Properties of point defects in crystals that contain germanium: distance to the site's neighbours, substitution energy and change in volume per atom

This table contains distance to the site's neighbours, substitution energy and change in volume per atom of 11 point defects in crystals that contain germanium, computed at the PBEsol level with the unnamed code.

| crystal | crystal structure | defect | mean distance to neighbours (Å) | substitution energy (eV) | change in volume (%) |
|---|---|---|---|---|---|
| Si2Ge2SnC | Cm | N-doped, cell of 36 atoms | 1.8873 | −1.60 | −0.181 |
| Si6GeC5 | Pmm2 | Ga-doped, cell of 48 atoms | 2.0425 | 0.68 | 0.847 |
| Si3Ge | P-4m2 | P-doped, cell of 32 atoms | 2.3368 | 0.25 | −0.843 |
| CdCu2GeTe4 | I-42m | As-doped, cell of 32 atoms | 2.4271 | 0.52 | −1.677 |
| Si5Ge3C2 | Cm | Sb-doped, cell of 30 atoms | 2.4994 | 1.13 | 1.608 |
| Ni2Ge | P6_3/mmc | As-doped, cell of 36 atoms | 2.5092 | 0.41 | 0.222 |
| CaAu2Ge2 | I4/mmm | Al-doped, cell of 25 atoms | 2.5102 | −0.33 | −0.150 |
| Ni4Pt4Si5Ge3 | Pm | Cu-doped, cell of 32 atoms | 2.5928 | 1.20 | 0.670 |
| YPt2Ge2 | Cmme | Pb-doped, cell of 30 atoms | 2.7416 | 1.41 | 1.550 |
| TiWSiGe | Pmm2 | Mo-doped, cell of 32 atoms | 2.7746 | −0.45 | −0.008 |
| Ac4LiHgGe2 | R-3m | Mg-doped, cell of 32 atoms | 3.3880 | 1.10 | −0.012 |

The change in volume per atom ranges from −1.677 % for As-doped CdCu2GeTe4 to 1.608 % for Sb-doped Si5Ge3C2. Where the substitution energy is higher, the change in volume per atom is usually larger too. One exception is given by As-doped CdCu2GeTe4 and Mo-doped TiWSiGe, with values of substitution energy of 0.52 eV and −0.45 eV and values of change in volume per atom of −1.677 % and −0.008 %. Here the crystal with the higher substitution energy, As-doped CdCu2GeTe4, has the smaller change in volume per atom. A second departure is seen between Mg-doped Ac4LiHgGe2 and As-doped Ni2Ge. The substitution energy is higher for Mg-doped Ac4LiHgGe2 (1.10 eV) than for As-doped Ni2Ge (0.41 eV), whereas the change in volume per atom is smaller for Mg-doped Ac4LiHgGe2 (−0.012 %) than for As-doped Ni2Ge (0.222 %). Neutral defects are assumed throughout, with energies for atoms exchanged with the pure elements.